We compute the effective hole mass and formation energy of 15 crystals of four elements with PBE, using CP2K 2026.2, and collect the results in the table.

| crystal | structure | hole mass (mₑ) | formation energy (eV/atom) |
|---|---|---|---|
| Si4GePbN8 | Pm | 1.501 | -0.39 |
| CaMg2AsN | C2/m | 0.289 | -0.70 |
| RbKNiO2 | Cmcm | 1.708 | -1.17 |
| HgWTeO6 | P-42_1m | 1.747 | -1.32 |
| RbKSn2O3 | R-3m | 0.256 | -1.33 |
| TaAg2SbO6 | R-3 | 2.100 | -1.35 |
| Ba4Cu2Se3O3 | Cm | 0.328 | -1.55 |
| Mg2WGeO6 | R3 | 1.566 | -2.12 |
| Hf2SiGeO8 | Cmm2 | 2.057 | -2.70 |
| Sr2HfSnO6 | Fm-3m | 1.240 | -2.76 |
| LuNbSi2O8 | I-4m2 | 3.084 | -2.83 |
| ZrHfSO3 | Amm2 | 0.910 | -2.90 |
| LuScAl2O6 | P-3m1 | 1.146 | -3.23 |
| La2ScAlO6 | P4/mmm | 1.081 | -3.28 |
| Ba3Zr2HfO9 | P-3m1 | 1.173 | -3.34 |

In this table, the formation energy and the effective hole mass show no clear relation. Of all entries, Si4GePbN8 has the highest formation energy, at -0.39 eV/atom, and Ba3Zr2HfO9 has the lowest, at -3.34 eV/atom. A formation energy of -1.32 eV/atom for HgWTeO6 and -1.33 eV/atom for RbKSn2O3 puts the two close together, but the effective hole mass sets them apart: 1.747 mₑ against 0.256 mₑ. Such calculations cannot settle whether each crystal here can be made, and a few of them exist only on paper.